**Calculated formation energy and volume per atom of crystals of 5 elements**

We begin with a table of 16 crystals of 5 elements and their formation energy and volume per atom. The values come from calculations with PBEsol, carried out in VASP.

| crystal | structure | formation energy (eV/atom) | volume per atom (Å³) |
|---|---|---|---|
| CaMgSiCO6 | R3 | -2.45 | 11.5 |
| Ba2Fe2H2Se2O | I4/mmm | -0.89 | 18.0 |
| Y2Sc4Al3InN10 | C2/m | -1.49 | 11.1 |
| CrFeOs2Sb6As2 | Cm | -0.04 | 19.7 |
| GaAuHg2Se3S | Cm | -0.25 | 25.4 |
| AlGaIn2AsP3 | Cm | -0.31 | 23.3 |
| Mn2NiCuBiSb | P-4m2 | 0.10 | 17.9 |
| In6Ni2CuAg3Au3 | R3 | -0.07 | 18.8 |
| Mg6Zn4CdHgO12 | P1 | -1.95 | 12.6 |
| LaScAlBiO6 | P4_2/m | -2.90 | 11.8 |
| ZrHfSnPb3O9 | P3m1 | -2.25 | 14.1 |
| Cr3Ag2TeSe5S | P31m | -0.32 | 18.6 |
| BaCSNCl | P2_1/m | -1.13 | 22.8 |
| Si4GeSn2PbC4 | Cm | 0.40 | 16.9 |
| Rb2CdSeSO6 | R-3m | -1.48 | 16.4 |
| ZrHfTiSiO8 | P2 | -3.19 | 11.9 |

Of all the crystals listed, Si4GeSn2PbC4 has the highest formation energy, at 0.40 eV/atom. The lowest formation energy belongs to ZrHfTiSiO8, at -3.19 eV/atom. There is a tendency in the table for the volume per atom to be larger where the formation energy is higher. An exception is Si4GeSn2PbC4. Its formation energy (0.40 eV/atom) is higher than that of BaCSNCl (-1.13 eV/atom), while its volume per atom (16.9 Å³) is smaller than that of BaCSNCl (22.8 Å³). Among the crystals, 7 contain oxygen. Their mean formation energy is -2.16 eV/atom, against -0.35 eV/atom for the other crystals.